# Results for films that contain nickel: work function and surface energy

The table lists the work function and surface energy of 15 films that contain nickel, calculated with r2SCAN in VASP.

```
crystal           crystal structure    film  work function (eV)  surface energy (J/m²)
Ni2PtRu3(100)                  Pmma   3.7 Å                5.07                  2.517
CoNiGe2(010)                 Pmn2_1  15.9 Å                4.75                  2.397
NiSi(001)                     P2_13   6.7 Å                4.68                  0.962
ThInNi(10-10)                 P-62m  18.8 Å                3.06                  1.476
NiCu2(110)                 fluorite   7.5 Å                4.77                  1.443
NiTeSe(11-20)                  P3m1   9.3 Å                4.88                  0.628
NiSb2(010)                     Pnnm  12.5 Å                4.64                  0.845
NiIrSn4(101)                 P4/mmm   7.2 Å                4.33                  0.713
Ni4Mo(100)                     I4/m   8.5 Å                4.79                  3.031
NiPdSn4(101)                 P4/mmm  11.0 Å                4.36                  0.599
Al5Ni2PtRu2(110)             P4/mmm   4.3 Å                4.85                  1.965
NiRuSi2(100)                   P2_1   9.1 Å                4.47                  2.611
CaNiGe(100)                  P4/nmm   6.2 Å                3.15                  0.947
Ni2B(100)                    I4/mcm   7.4 Å                4.37                  2.927
FeNi(001)                      Pmma  17.2 Å                4.59                  2.080
```

Sorting by work function does not produce any recognizable order in the surface energy. For NiTeSe(11-20) and Al5Ni2PtRu2(110), the work function hardly differs (4.88 eV against 4.85 eV), whereas the surface energy differs markedly (0.628 J/m² against 1.965 J/m²). The work function ranges from 3.06 eV for ThInNi(10-10) to 5.07 eV for Ni2PtRu3(100).